Below are 16 crystals of space group R3m with their maximum zone-centre phonon frequency without LO shift and density. The values come from calculations with PET-OMAD-S+D3(BJ), run in UPET. Calculations like these cannot tell whether every crystal here can be made. Some are known only on paper.

| crystal | max. phonon at Γ, no LO shift (cm⁻¹) | density (g/cm³) |
|---|---|---|
| Hg2TeSe | 170 | 8.2 |
| In5BiSb4 | 183 | 6.2 |
| Cd2TeSe | 185 | 6.0 |
| In2SeS | 269 | 5.5 |
| ScSbSe3 | 272 | 5.7 |
| InSb3S6 | 304 | 5.1 |
| MgZnSe2 | 306 | 4.4 |
| AlGa4Sb5 | 332 | 5.5 |
| AlIn4Sb3P2 | 342 | 5.3 |
| Zn4PbS5 | 358 | 5.0 |
| Ga3In2P5 | 378 | 4.6 |
| Al2TeSe | 444 | 4.2 |
| Al4In3As6N | 526 | 4.8 |
| Al2GaIn2N5 | 806 | 5.7 |
| MgGeN2 | 826 | 4.4 |
| ZnSiN2 | 1023 | 4.9 |

The density and the maximum zone-centre phonon frequency without LO shift tend to move in opposite directions. A higher density mostly goes with a lower maximum zone-centre phonon frequency without LO shift. Compare Al2GaIn2N5 and MgZnSe2. Al2GaIn2N5 has a higher density, 5.7 g/cm³ against 4.4 g/cm³. Yet its maximum zone-centre phonon frequency without LO shift is higher, 806 cm⁻¹ against 306 cm⁻¹.